Calculated values of density, density of states near the Fermi level and volume per atom follow for 11 crystals that contain titanium. Method: PBEsol. Program: CP2K. Unlike the other columns, mean atomic mass follows from the formula alone.

| crystal | structure | mean atomic mass (u) | density (g/cm³) | DOS within 0.2 eV of the Fermi level (states/eV per atom) | volume per atom (Å³) |
|---|---|---|---|---|---|
| TiPbSe3 | P4mm | 98.4 | 6.021 | 0.15 | 27.1 |
| Sr2Ti2Sb2OF2 | I4/mmm | 63.2 | 5.363 | 0.40 | 19.6 |
| TiTaMo2 | Heusler | 105.2 | 10.979 | 1.14 | 15.9 |
| Ba2TiRuO6 | P4/mmm | 52.0 | 6.766 | 0.40 | 12.8 |
| Ti3PdSi4 | Pm | 45.3 | 5.149 | 0.68 | 14.6 |
| ScTiPt2 | Amm2 | 120.7 | 12.113 | 0.84 | 16.6 |
| Ti2TaVSi4 | Pmmm | 55.0 | 6.440 | 0.54 | 14.2 |
| HfTiRu2N2 | Pm | 76.1 | 10.334 | 0.52 | 12.2 |
| HfTi3WC5 | R3m | 56.6 | 9.011 | 0.23 | 10.4 |
| TiVSi2 | Pmmm | 38.7 | 4.773 | 0.68 | 13.5 |
| TiRu | CsCl type | 74.5 | 8.693 | 0.25 | 14.2 |

The lowest density is that of TiVSi2, 4.773 g/cm³. The highest is that of ScTiPt2, 12.113 g/cm³. The mean atomic mass and the density broadly rise together in this table. TiPbSe3 and HfTi3WC5 are an exception. The mean atomic mass of TiPbSe3, 98.4 u, exceeds that of HfTi3WC5, 56.6 u, yet the density of TiPbSe3 is lower: 6.021 g/cm³ against 9.011 g/cm³. Volume per atom explains it. For TiPbSe3 it is 27.1 Å³, for HfTi3WC5 only 10.4 Å³. Since density is mean atomic mass divided by this volume, TiPbSe3 ends up less dense even with its heavier atoms. Among the crystals, the 3 that contain silicon average 5.454 g/cm³ in density. The others average 8.660 g/cm³.

Not all of these crystals need be possible to make. Some of them exist only on paper, and calculations like these cannot tell which.